What follows are calculated lattice parameter a and band gap for 11 crystals of space group R-3 that contain fluorine. I did the calculations in the unnamed code at the PBEsol level. The mean atomic mass I list is simply worked out from the formula of each crystal.

```
crystal  a (Å)  mean atomic mass (u)  band gap (eV)
CuMoF6   5.117                 34.19            0.0
CdWF6    5.912                 51.28            0.6
MnFeF6   5.365                 28.10            0.0
MgZrF6   5.648                 28.69            6.9
ScInF6   5.632                 34.22            6.0
RbBiF6   7.825                 51.05            3.1
MnNiF6   4.949                 28.45            0.9
RbSbF6   7.742                 40.15            5.1
MgTiF6   5.442                 23.27            4.7
MgHfF6   5.632                 39.60            7.6
MgMoF6   5.552                 29.28            0.0
```

As far as I can see, lattice parameter a and mean atomic mass tend to rise together here. One case that goes against this is MgZrF6 and CuMoF6: MgZrF6 has the larger lattice parameter a of the two (5.648 Å against 5.117 Å), yet its mean atomic mass of 28.69 u is lower than the 34.19 u of CuMoF6. I don't see a consistent direction for the lattice parameter a down the group: MgTiF6 5.442 Å, MgZrF6 5.648 Å, MgHfF6 5.632 Å.